Below are lattice parameter a and minimum direct gap for 7 crystals of space group P4/nmm that contain fluorine. The values come from LDA calculations run in SIESTA 5.4.2.

<table>
<tr><th>crystal</th><th>a (Å)</th><th>minimum direct gap (eV)</th></tr>
<tr><td>BaSrF4</td><td>4.117</td><td>6.82</td></tr>
<tr><td>BaClF</td><td>4.298</td><td>5.55</td></tr>
<tr><td>CaClF</td><td>3.796</td><td>5.53</td></tr>
<tr><td>SrBrF</td><td>4.144</td><td>5.24</td></tr>
<tr><td>SnPbF4</td><td>4.298</td><td>3.31</td></tr>
<tr><td>PbClF</td><td>4.049</td><td>3.22</td></tr>
<tr><td>SrCdAsF</td><td>4.198</td><td>1.04</td></tr>
</table>

Here the minimum direct gap varies without a clear connection to the lattice parameter a.